Point defects in crystals that contain selenium: defect formation energy, maximum shift of a host atom, gap between filled and empty levels and outward shift of the neighbours

The table below lists defect formation energy, maximum shift of a host atom, gap between filled and empty levels and outward shift of the neighbours for 11 point defects in crystals that contain selenium. All values were calculated with PBEsol in GPAW 26.7.0.

```json
[
  {"crystal": "Ga4TeSeS2", "crystal structure": "–", "defect": "S-on-Se antisite, sheet, cell of 32 atoms", "defect formation energy (eV)": -0.2, "max. shift of a host atom (Å)": 0.05, "gap between filled and empty levels (eV)": 1.50, "mean outward shift of neighbours (Å)": -0.04},
  {"crystal": "WSeS", "crystal structure": "–", "defect": "W-on-S antisite, sheet, cell of 36 atoms", "defect formation energy (eV)": 7.2, "max. shift of a host atom (Å)": 0.09, "gap between filled and empty levels (eV)": 0.09, "mean outward shift of neighbours (Å)": 0.01},
  {"crystal": "Ge4Te2SeS", "crystal structure": "Pm", "defect": "Se-on-Te antisite (site 1 of 2), −1.5% biaxial strain in the (010) plane, cell of 32 atoms", "defect formation energy (eV)": -0.4, "max. shift of a host atom (Å)": 0.11, "gap between filled and empty levels (eV)": 0.16, "mean outward shift of neighbours (Å)": -0.08},
  {"crystal": "Zn2InCuSe4", "crystal structure": "I-42m", "defect": "Cu vacancy, cell of 31 atoms", "defect formation energy (eV)": 0.7, "max. shift of a host atom (Å)": 0.12, "gap between filled and empty levels (eV)": 0.00, "mean outward shift of neighbours (Å)": -0.12},
  {"crystal": "GaCuSe2", "crystal structure": "I-42d", "defect": "Ga-on-Cu antisite, cell of 32 atoms", "defect formation energy (eV)": 1.5, "max. shift of a host atom (Å)": 0.12, "gap between filled and empty levels (eV)": 0.00, "mean outward shift of neighbours (Å)": 0.12},
  {"crystal": "BiSbTe2Se", "crystal structure": "–", "defect": "Te vacancy (site 4 of 4), sheet, cell of 19 atoms", "defect formation energy (eV)": 1.1, "max. shift of a host atom (Å)": 0.16, "gap between filled and empty levels (eV)": 0.27, "mean outward shift of neighbours (Å)": -0.08},
  {"crystal": "ScSbTe2Se", "crystal structure": "–", "defect": "Te vacancy (next to 3 Sc), sheet, cell of 34 atoms", "defect formation energy (eV)": 2.6, "max. shift of a host atom (Å)": 0.29, "gap between filled and empty levels (eV)": 0.00, "mean outward shift of neighbours (Å)": 0.28},
  {"crystal": "Mo3Se2S4", "crystal structure": "–", "defect": "Mo vacancy (next to 3 S and 3 Se), sheet, cell of 26 atoms", "defect formation energy (eV)": 6.8, "max. shift of a host atom (Å)": 0.37, "gap between filled and empty levels (eV)": 0.03, "mean outward shift of neighbours (Å)": -0.06},
  {"crystal": "Ge2Sb4Te5Se3", "crystal structure": "–", "defect": "Sb vacancy (site 2 of 4), sheet, cell of 27 atoms", "defect formation energy (eV)": 0.9, "max. shift of a host atom (Å)": 0.48, "gap between filled and empty levels (eV)": 0.00, "mean outward shift of neighbours (Å)": -0.13},
  {"crystal": "AlGaCu2Se4", "crystal structure": "I-4", "defect": "Se vacancy, cell of 31 atoms", "defect formation energy (eV)": 2.8, "max. shift of a host atom (Å)": 0.70, "gap between filled and empty levels (eV)": 0.73, "mean outward shift of neighbours (Å)": 0.08},
  {"crystal": "As2Se3", "crystal structure": "–", "defect": "As vacancy, sheet, cell of 29 atoms", "defect formation energy (eV)": 1.3, "max. shift of a host atom (Å)": 0.92, "gap between filled and empty levels (eV)": 0.29, "mean outward shift of neighbours (Å)": -0.23}
]
```

The defect formation energy does not follow the gap between filled and empty levels in any clear way in this set. The 3 crystals that contain gallium have a mean gap between filled and empty levels of 0.74 eV. The others average 0.10 eV.

Each defect is neutral. Its energy counts atoms as exchanged with the pure elements.